# Table of surface energy, mean nearest-neighbour distance and density of states near the Fermi level for films that contain nitrogen

The following table reports calculated surface energy, mean nearest-neighbour distance and density of states near the Fermi level for 10 films that contain nitrogen. The calculations were made with LDA, and CP2K 2026.2 was used throughout.

| crystal | crystal structure | film | surface energy (J/m²) | mean nearest-neighbour distance (Å) | DOS within 0.2 eV of the Fermi level (states/eV per atom) |
|---|---|---|---|---|---|
| ZrN(001) | rock salt | 11.5 Å | 1.8 | 2.22 | 0.33 |
| ScTiN2(010) | Pmmn | 4.4 Å | 1.7 | 2.05 | 0.42 |
| TiN(110) | rock salt | 4.5 Å | 3.5 | 2.03 | 0.54 |
| Ti2N(001) | I4_1/amd | 11.1 Å | 2.4 | 2.02 | 0.61 |
| Ti5VN6(100) | C2/m | 12.6 Å | 1.6 | 2.02 | 0.44 |
| Ti4CN(100) | I-4m2 | 6.2 Å | 2.3 | 2.02 | 0.72 |
| ZrTiN(100) | Pmn2_1 | 4.8 Å | 2.7 | 2.00 | 1.00 |
| VMoN2(10-10) | P-3m1 | 4.9 Å | 2.7 | 2.00 | 0.55 |
| VN(11-20) | WC type | 6.8 Å | 4.0 | 1.95 | 0.65 |
| V2CN(110) | P4/mmm | 4.1 Å | 1.7 | 1.95 | 0.92 |

As a rule, the density of states near the Fermi level and the mean nearest-neighbour distance move in opposite directions in this table, although individual crystals may depart from this. An exception is found in Ti4CN(100) and VMoN2(10-10). The density of states near the Fermi level of Ti4CN(100) is higher (0.72 states/eV per atom against 0.55 states/eV per atom), but its mean nearest-neighbour distance, at 2.02 Å, is larger than that of VMoN2(10-10), at 2.00 Å. The values of density of states near the Fermi level lie between 0.33 states/eV per atom, found for ZrN(001), and 1.00 states/eV per atom, found for ZrTiN(100).